# Computed mean nearest-neighbour distance and ionisation energy of films with (11-20) faces that contain nitrogen

The table below lists the mean nearest-neighbour distance and ionisation energy of 9 films with (11-20) faces that contain nitrogen, calculated with PBE in Quantum ESPRESSO 7.5.

| crystal | crystal structure | film | mean nearest-neighbour distance (Å) | ionisation energy (eV) |
|---|---|---|---|---|
| Al2PN(11-20) | R3m | 3.4 Å | 1.935 | 5.861 |
| ZnSiN2(11-20) | R3m | 4.6 Å | 1.753 | 5.552 |
| Al2GaInN4(11-20) | P3m1 | 8.1 Å | 1.903 | 5.404 |
| GaInAsN(11-20) | P3m1 | 3.7 Å | 2.095 | 5.119 |
| Al5In2N7(11-20) | – | 11 Å, In at the surface | 1.929 | 5.050 |
| In4AsP2N(11-20) | R3m | 10.2 Å | 2.420 | 5.018 |
| In3AsPN(11-20) | P3m1 | 6.1 Å | 2.366 | 4.894 |
| YInN2(11-20) | R-3m | 6.9 Å | 2.220 | 3.764 |
| HfMoN2(11-20) | P-6m2 | 4.4 Å | 2.113 | 3.522 |

- As a rule, a higher ionisation energy goes with a smaller mean nearest-neighbour distance in this table, with some exceptions.
- In4AsP2N(11-20) and HfMoN2(11-20) go against this. The ionisation energy of In4AsP2N(11-20) is higher (5.018 eV against 3.522 eV), but its mean nearest-neighbour distance is larger than that of HfMoN2(11-20) (2.420 Å against 2.113 Å).
- The ionisation energy is almost the same for Al5In2N7(11-20) and In4AsP2N(11-20), 5.050 eV and 5.018 eV, while the mean nearest-neighbour distance differs clearly, 1.929 Å against 2.420 Å.
- In4AsP2N(11-20) has the largest mean nearest-neighbour distance in the table, 2.420 Å, and ZnSiN2(11-20) the smallest, 1.753 Å.